### Films that contain tungsten compared by density of states near the Fermi level and surface energy

We take 11 films that contain tungsten and compare their density of states near the Fermi level and surface energy, calculated with PBEsol using VASP.

\begin{tabular}{lrrrr}
\hline
crystal & crystal structure & film & DOS within 0.2 eV of the Fermi level (states/eV per atom) & surface energy (J/m²) \\
\hline
CuWO4(010) & P2/c & 5.5 Å & 0.2 & 0.325 \\
HfTiW2O8(010) & Cmmm & 10.3 Å & 0.5 & 1.115 \\
WMoSi4(110) & C2/m & 11.8 Å & 0.4 & 2.477 \\
Ta2WN3(10-10) & P-62m & 8.9 Å & 0.4 & 2.751 \\
RhW(100) & Pmma & 8.8 Å & 0.9 & 2.799 \\
Rh3W(0001) & P6\_3/mmc & 6.5 Å & 1.4 & 2.814 \\
CoWP(001) & Pnma & 13.4 Å & 0.7 & 2.828 \\
WSiC2(010) & Pmn2\_1 & 13.3 Å & 0.8 & 3.037 \\
Nb2W3(010) & Fmmm & 6.8 Å & 1.0 & 3.214 \\
W4Mo(010) & Fmmm & 6.7 Å & 0.9 & 3.585 \\
TiW4(001) & C2/m & 8.2 Å & 0.9 & 4.027 \\
\hline
\end{tabular}

Crystals with a higher density of states near the Fermi level tend to have a higher surface energy as well, though not in every case. The trend fails for Rh3W(0001) and W4Mo(010). Rh3W(0001) leads in density of states near the Fermi level, 1.4 states/eV per atom to 0.9 states/eV per atom, and yet its surface energy of 2.814 J/m² is lower than the 3.585 J/m² of W4Mo(010).